The table holds 8 crystals of three elements with their band gap, effective electron mass and effective hole mass, all calculated with PBEsol using CP2K. All geometries come from an earlier relaxation with rev-vdW-DF2.

```
crystal	structure	band gap (eV)	electron mass (mₑ)	hole mass (mₑ)
PtSnS4	P-3m1	0.52	0.40	1.07
W2Te3Se	C2/m	0.71	0.44	1.35
MgSn3O4	P4mm	1.05	0.46	0.94
ZnSn3O4	P4mm	1.04	0.51	0.85
WMoO4	P-6m2	0.45	0.62	0.49
WMoO6	Pmc2_1	1.25	0.78	1.68
WMo3O12	Pm	1.23	0.85	1.72
CdSn3O4	P4mm	0.40	0.89	0.86
```

Where the band gap is larger, the effective hole mass is usually larger too. The rule is not strict. I note MgSn3O4 as an exception. Against W2Te3Se, it has the larger band gap (1.05 eV against 0.71 eV), while its effective hole mass is smaller (0.94 mₑ against 1.35 mₑ). WMoO6 has the largest band gap in the table (1.25 eV), and CdSn3O4 has the smallest band gap (0.40 eV).